### Crystals of space group Imm2 that contain arsenic: band gaps

This section reports the band gaps of 15 crystals of space group Imm2 that contain arsenic. The values were computed at the PBE level using VASP. The geometries used here come from an earlier relaxation with PBEsol. Mean atomic masses are taken from the formula of each crystal.

| crystal | band gap (eV) | mean atomic mass (u) |
|---|---|---|
| AlB2AsP2 | 0.194 | 30.9 |
| Al3As2P | 1.433 | 43.6 |
| Al4GaAs5 | 1.451 | 55.2 |
| In2BAsN2 | 0.000 | 57.2 |
| AlGa2As2P | 1.351 | 57.9 |
| Al2GaAs3 | 1.393 | 58.1 |
| Al3In2As3P2 | 0.979 | 59.7 |
| Ga3As2P | 0.909 | 65.0 |
| GaIn2AsN2 | 0.000 | 67.0 |
| Al3In2As5 | 0.777 | 68.5 |
| In3As2P | 0.000 | 87.5 |
| Ga3Sb2As | 0.000 | 87.9 |
| GaIn4As5 | 0.000 | 90.4 |
| TaNbAsP | 0.000 | 94.9 |
| GaIn4SbAs4 | 0.000 | 95.0 |

The series Al3As2P 1.433 eV, Ga3As2P 0.909 eV, In3As2P 0.000 eV shows the band gap decreasing steadily as one element moves down its group. A higher mean atomic mass usually goes together with a smaller band gap in this table. The tendency does not hold for Al2GaAs3 and AlB2AsP2. Of the two, Al2GaAs3 has the higher mean atomic mass, at 58.1 u compared with 30.9 u. Its band gap, however, is larger: 1.393 eV compared with 0.194 eV. The mean atomic mass hardly separates In2BAsN2 (57.2 u) from AlGa2As2P (57.9 u). The band gap does, with 0.000 eV against 1.351 eV. A mean band gap of 1.083 eV is found for the 7 crystals that contain aluminium. The rest of the table gives a mean of 0.114 eV. With PBE, calculated band gaps are usually smaller than the measured values.